Worked example with crystals that contain zinc and their band gaps

We calculated the band gaps for 17 crystals that contain zinc and collected the results in the table below. The method was PBE+D3, and the program was Quantum ESPRESSO 7.5. The structures used here came from an earlier relaxation with PBE. Note for beginners: the mean atomic mass was obtained from the chemical formula alone, not from the calculations.

```
crystal            band gap (eV)  mean atomic mass (u)
Zn2Al3GaO8 (R-3m)            3.4                    29
Mg3ZnO4 (Cmmm)               3.2                    25
Mg3ZnO4 (P4/mmm)             2.6                    25
Mg3ZnO4 (P3m1)               2.2                    25
MgZnO2 (R3m)                 1.7                    30
MgZnO2 (P4/mmm)              1.5                    30
MgZn3O4 (Pmc2_1)             1.2                    36
InGaZnO4 (R3m)               1.1                    45
Mg2Zn3CdO6 (Cm)              1.1                    38
Zn3Cd2Se2S3 (R3m)            0.7                    68
ZnCdTeSe (R3m)               0.6                    96
Zn4HgTeSe4 (Imm2)            0.4                    91
ZnHgSeS (P3m1)               0.1                    94
ZnCd4TeSe4 (R3m)             0.0                    96
Zn2CdHgSe4 (P3m1)            0.0                    95
Zn3Hg2Se2S3 (R3m)            0.0                    85
HgZnTe2 (P3m1)               0.0                   130
```

Next we compared the mean atomic mass with the band gap. Crystals with a higher mean atomic mass mostly had a smaller band gap, though not in every case. The trend breaks for ZnCdTeSe and Zn3Hg2Se2S3. Although the mean atomic mass of ZnCdTeSe is higher (96 u, compared with 85 u for Zn3Hg2Se2S3), the band gap of ZnCdTeSe is larger (0.6 eV, compared with 0.0 eV). Among the crystals, 9 contain oxygen. Their mean band gap was 2.0 eV, while the others had a mean band gap of 0.2 eV.